This table gives energy above the bulk, work function and density of states near the Fermi level for 7 sheets that contain tellurium. They were computed in SIESTA at the LDA level.

```
crystal             form  energy above the bulk (J/m²)  work function (eV)  DOS within 0.2 eV of the Fermi level (states/eV per atom)
HfTeSe          2 layers                           0.3               5.015                                                        0.2
MoTe2       single layer                           0.3               4.684                                                        0.2
ZrTeSe      single layer                           0.3               5.173                                                        0.2
HfTe2           3 layers                           0.4               5.049                                                        0.3
HfTiTe2Se2      2 layers                           0.4               5.187                                                        0.3
PtTe            2 layers                           0.7               4.758                                                        0.5
NiTe            3 layers                           0.6               4.730                                                        0.7
```

The work function and the density of states near the Fermi level show no clear relation in this table. At 5.187 eV, the work function of HfTiTe2Se2 is the largest in the table. The smallest is that of MoTe2, at 4.684 eV. The 3 crystals that contain selenium have a mean work function of 5.125 eV, the others one of 4.805 eV.